The table contains 10 boron-doped crystals. For each crystal it shows the distance to the site's neighbours and substitution energy, calculated with SevenNet-l3i5 in SevenNet.

```
crystal,crystal structure,defect,mean distance to neighbours (Å),substitution energy (eV)
GeSn2C,Cm,"B-doped, cell of 36 atoms",1.5803,-0.245
ZrSiC2,R3m,"B-doped, +3.6% biaxial strain in the (0001) plane, cell of 28 atoms",2.0538,1.385
SiC,zinc blende,"B-doped, cell of 32 atoms",1.9960,1.629
Si3C,R3m,"B-doped, cell of 28 atoms",1.6495,-0.666
SiGe,C2/m,"B-doped, cell of 32 atoms",2.0546,0.521
Si3Ge2C,I-4m2,"B-doped, cell of 30 atoms",2.0914,-0.893
Si5GeC6,P3m1,"B-doped, cell of 48 atoms",2.0058,1.006
TiC,rock salt,"B-doped, cell of 32 atoms",2.2081,0.839
GeSn,zinc blende,"B-doped, cell of 32 atoms",2.0856,0.827
ZrHfAl4C5,R3m,"B-doped, cell of 33 atoms",2.1108,1.440
```

Knowing the distance to the site's neighbours of a crystal in this table does not tell us much about its substitution energy.

Two conventions apply to the defect energies: the defects are neutral, and atoms are exchanged with the pure elements.